Calculated with RPBE in SIESTA, the mean nearest-neighbour distance and formation energy of 13 crystals of four elements are set out below.

| crystal | mean nearest-neighbour distance (Å) | formation energy (eV/atom) |
|---|---|---|
| Si2Ge4SnPb (Cm) | 2.5432 | 0.13 |
| TiTaAl9W (Fmm2) | 2.7062 | -0.30 |
| Pd6BiSb3Se4 (Cm) | 2.6182 | -0.34 |
| TiTaNbAl9 (Fmm2) | 2.7222 | -0.38 |
| Cd2Hg2Te3Se (Cm) | 2.8325 | -0.41 |
| AlGa6InP8 (Pm) | 2.4209 | -0.42 |
| Ni3PdPt4Si8 (Pm) | 2.3914 | -0.53 |
| NiPd3Pt4Si8 (Pm) | 2.4390 | -0.54 |
| NiPd4PtSi3 (Pm) | 2.4473 | -0.56 |
| Zr4Co4BiSb3 (P-43m) | 2.6656 | -0.57 |
| KNaTa2O6 (P4/mmm) | 2.1707 | -2.59 |
| Mg2ZrTiO6 (Amm2) | 1.9463 | -2.70 |
| Ba2LaNbO6 (C2/m) | 2.2179 | -2.99 |

On the whole, a larger mean nearest-neighbour distance goes with a higher formation energy. The tendency does not hold for Cd2Hg2Te3Se and Si2Ge4SnPb. Here the crystal with the larger mean nearest-neighbour distance, Cd2Hg2Te3Se (2.8325 Å against 2.5432 Å), has the lower formation energy (-0.41 eV/atom against 0.13 eV/atom).